Calculated values of densities of states near the Fermi level follow for 7 crystals that contain silver. Method: HISS. Program: the unnamed code. The crystal structures were relaxed beforehand with r2SCAN. Mean atomic mass comes from the chemical formula, not from the calculations.

| crystal | mean atomic mass (u) | DOS within 0.2 eV of the Fermi level (states/eV per atom) |
|---|---|---|
| ZrAg5 (P4/mmm) | 105 | 0.455 |
| In2Ni3Ag (P6/mmm) | 86 | 0.411 |
| In3Ni2Ag (Cmmm) | 95 | 0.332 |
| Al3Ag (Pmmm) | 47 | 0.283 |
| CaAg2Ge2 (I4/mmm) | 80 | 0.245 |
| AlAg8 (I4/mmm) | 99 | 0.223 |
| Ag3Sn (Pmmn) | 111 | 0.209 |

The mean atomic mass does not follow the density of states near the Fermi level in any clear way in this set. The density of states near the Fermi level ranges from 0.209 states/eV per atom for Ag3Sn to 0.455 states/eV per atom for ZrAg5.